The mean nearest-neighbour distance and maximum atomic spin moment of 7 crystals that contain hafnium were calculated with r2SCAN in VASP, and the results are collected in the following table.

```
crystal	mean nearest-neighbour distance (Å)	max. spin moment of an atom (μB)
Hf4CrN5 (I4/m)	2.197	3.03
HfVF6 (Fm-3m)	1.998	2.69
Hf3Cr3C4 (P3m1)	2.118	2.67
Hf2NbVO8 (Cmm2)	2.007	1.81
HfTiCl6 (Fm-3m)	2.446	1.51
Hf2TiVO8 (Pmm2)	1.963	1.03
HfIn2Cu2SnO8 (Imm2)	2.044	0.17
```

If we compare the maximum atomic spin moment with the mean nearest-neighbour distance, no clear pattern emerges from these crystals.